Calculated minimum direct gap, ionisation energy and surface energy of films with (010) faces that contain phosphorus

Listed here are 8 films with (010) faces that contain phosphorus with their minimum direct gap, ionisation energy and surface energy, each obtained from a PBE calculation in VASP 6.6.1.

<table>
<tr><th>crystal</th><th>crystal structure</th><th>film</th><th>minimum direct gap (eV)</th><th>ionisation energy (eV)</th><th>surface energy (J/m²)</th></tr>
<tr><td>Al4GaAsP4(010)</td><td>Cm</td><td>5.9 Å</td><td>0.6</td><td>5.51</td><td>0.9</td></tr>
<tr><td>Al2GaP3(010)</td><td>Cc</td><td>5.8 Å</td><td>0.5</td><td>5.58</td><td>0.9</td></tr>
<tr><td>Al2GaInP4(010)</td><td>Cm</td><td>7.9 Å</td><td>1.7</td><td>5.56</td><td>0.7</td></tr>
<tr><td>Al6As5P(010)</td><td>Cm</td><td>12.1 Å</td><td>1.6</td><td>5.37</td><td>0.7</td></tr>
<tr><td>Al2Ga2AsP3(010)</td><td>Cm</td><td>9.8 Å</td><td>1.8</td><td>5.51</td><td>0.7</td></tr>
<tr><td>Al3BP4(010)</td><td>Cm</td><td>9.3 Å</td><td>1.6</td><td>5.47</td><td>0.6</td></tr>
<tr><td>Ga3In2P5(010)</td><td>Cm</td><td>4.0 Å</td><td>2.0</td><td>5.50</td><td>0.5</td></tr>
<tr><td>GaIn2AsP2(010)</td><td>Imm2</td><td>4.2 Å</td><td>1.2</td><td>5.04</td><td>0.4</td></tr>
</table>

As a rule, a higher surface energy goes along with a higher ionisation energy in this table. Against this trend, Al6As5P(010) has a higher surface energy than Ga3In2P5(010) (0.7 J/m² and 0.5 J/m²), but its ionisation energy of 5.37 eV is lower than the 5.50 eV of Ga3In2P5(010).